The table below lists the band gap and ionisation energy of 17 films with (010) faces, all calculated with HSE06@PBE in GPAW. Before the calculations, all structures were relaxed with a different method, PBEsol.

| crystal | crystal structure | film | band gap (eV) | ionisation energy (eV) |
|---|---|---|---|---|
| BiF3(010) | Pnma | 10.8 Å | 6.1 | 9.42 |
| SnSiO4(010) | Cmmm | 6.4 Å | 3.3 | 8.87 |
| YTaO4(010) | P2_1/c | 4.9 Å | 6.1 | 8.84 |
| TaAlO4(010) | Pbcn | 5.6 Å | 6.3 | 8.78 |
| ZnCl2(010) | Pna2_1 | 7.8 Å | 5.3 | 8.64 |
| TaNbO5(010) | Cm | 9.6 Å | 4.1 | 7.34 |
| ZnSiS3(010) | Cc | 5.6 Å | 2.8 | 7.13 |
| BiSI(010) | Pnma | 4.2 Å | 3.0 | 6.91 |
| MgZnO2(010) | Pmc2_1 | 16.8 Å | 3.4 | 6.67 |
| Mg3Zn2O5(010) | Immm | 8.5 Å | 4.2 | 6.53 |
| AlGaInN3(010) | Cm | 9.8 Å | 2.3 | 6.09 |
| AlInP2(010) | Cm | 6.0 Å | 1.9 | 6.03 |
| AlGa3As2P2(010) | Cm | 3.9 Å | 2.5 | 5.91 |
| Li2PdO2(010) | Immm | 7.6 Å | 2.9 | 5.33 |
| MgSnO2(010) | P2_1/m | 7.0 Å | 2.7 | 5.33 |
| Ga4Sb2AsP(010) | Cm | 6.2 Å | 0.6 | 5.17 |
| Ge2SnC3(010) | Imm2 | 10.0 Å, H-capped | 2.8 | 4.80 |

In most cases, the crystal with the higher ionisation energy also has the larger band gap. A counterexample is found in AlInP2(010) and Ge2SnC3(010): 6.03 eV against 4.80 eV in ionisation energy, so AlInP2(010) has the higher ionisation energy, but 1.9 eV against 2.8 eV in band gap, so its band gap is smaller.

Compare also AlGaInN3(010) with Li2PdO2(010). With 6.09 eV against 5.33 eV, AlGaInN3(010) has the higher ionisation energy, while its band gap is smaller: 2.3 eV for AlGaInN3(010) and 2.9 eV for Li2PdO2(010). The 3 crystals that contain tantalum have a mean band gap of 5.5 eV, the others one of 3.1 eV. Although SnSiO4(010) and TaAlO4(010) agree closely in ionisation energy (8.87 eV and 8.78 eV), the band gap of SnSiO4(010) is 3.3 eV and that of TaAlO4(010) is 6.3 eV. The band gap ranges from 0.6 eV for Ga4Sb2AsP(010) to 6.3 eV for TaAlO4(010).